# Results for crystals of four elements: minimum direct gaps

This table holds the calculated minimum direct gaps of 10 crystals of four elements. The calculations were done in VASP at the r2SCAN+rVV10 level. For the geometry, we used structures that had already been relaxed with LDA. Keep in mind that the mean atomic mass comes from the chemical formula, not from the calculations.

```
crystal       structure  minimum direct gap (eV)  mean atomic mass (u)
La2Hf3Ag2O10     I4/mmm                      2.2                 69.94
In3SbAsP           Imm2                      0.3                 95.35
ZrHf2SiO8          Amm2                      4.1                 50.36
ZrHf2GeO8          Amm2                      3.3                 54.07
Ba4Zr3HfO12       Im-3m                      3.9                 59.67
Zn3Cd2Se2S3         R3m                      1.7                 67.51
Ga3SbAsP           Imm2                      0.8                 72.80
Ba4Zr3PbO12       Im-3m                      3.1                 61.11
LuYAl2O6          I-42m                      4.4                 41.38
La2Ti3Ag2O10     I4/mmm                      2.3                 46.89
```

Of all crystals here, In3SbAsP comes out with the smallest minimum direct gap, 0.3 eV. At the other end is LuYAl2O6, with 4.4 eV. On the whole, a higher mean atomic mass tends to come with a smaller minimum direct gap. This does not hold for Ba4Zr3HfO12 and La2Ti3Ag2O10. The mean atomic mass of Ba4Zr3HfO12 is higher (59.67 u against 46.89 u), but its minimum direct gap of 3.9 eV is larger than the 2.3 eV of La2Ti3Ag2O10. Among the entries, 7 crystals contain oxygen. Their minimum direct gap averages 3.3 eV, and that of the other crystals 0.9 eV.